## Summary of bulk modulus, Debye temperature and mean nearest-neighbour distance for crystals that contain aluminium

The table below lists the bulk modulus, Debye temperature and mean nearest-neighbour distance of 7 crystals that contain aluminium, as calculated with PBEsol in VASP 6.6.1.

\begin{tabular}{lrrrr}
\hline
crystal & structure & bulk modulus (GPa) & elastic Debye temperature (K) & mean nearest-neighbour distance (Å) \\
\hline
AlIn5As4P2 & Pmm2 & 62.0 & 273.23 & 2.529 \\
Al2GaSb2As & Imm2 & 57.8 & 293.51 & 2.532 \\
ZnAlGaSiAs4 & I-4 & 72.9 & 357.82 & 2.401 \\
AlNi & Pmmn & 166.2 & 499.59 & 2.460 \\
Al8Ru3Os & Immm & 185.3 & 596.04 & 2.584 \\
YScAl2O6 & P-3m1 & 194.9 & 700.94 & 1.921 \\
Sc3AlN4 & Pmmm & 220.0 & 926.20 & 2.157 \\
\hline
\end{tabular}

At 220.0 GPa, the bulk modulus of Sc3AlN4 is the highest in this set. That of Al2GaSb2As, at 57.8 GPa, is the lowest. As a rule, though not without exceptions, the crystals with the higher Debye temperature are also those with the higher bulk modulus. The tendency is not followed by Al2GaSb2As and AlIn5As4P2. Here Al2GaSb2As has the higher Debye temperature, 293.51 K compared with 273.23 K, while its bulk modulus of 57.8 GPa is lower than the value of 62.0 GPa for AlIn5As4P2.